Table of band gaps for crystals of three elements

The table lists the band gaps of 7 crystals of three elements, which we calculate with HSE06 in VASP 6.6.1. All structures have already been relaxed with LDA, and we use them as they are. Unlike the other columns, the mean atomic mass follows directly from the formula.

| crystal | mean atomic mass (u) | band gap (eV) |
|---|---|---|
| Ga4SbAs3 (P-43m) | 78.2 | 0.95 |
| LiZnP (half-Heusler) | 34.4 | 1.84 |
| LiZnN (half-Heusler) | 28.8 | 2.17 |
| Zn5HgTe6 (P3m1) | 107.8 | 1.54 |
| CaTiO3 (I4/mcm) | 27.2 | 3.89 |
| AlCuO2 (P6_3/mmc) | 30.6 | 3.73 |
| HgCdTe2 (P-4m2) | 142.1 | 0.82 |

In most cases, a larger band gap goes with a lower mean atomic mass. Zn5HgTe6 and Ga4SbAs3 go against this tendency: Zn5HgTe6 has the larger band gap (1.54 eV against 0.95 eV), yet its mean atomic mass is higher, 107.8 u against 78.2 u.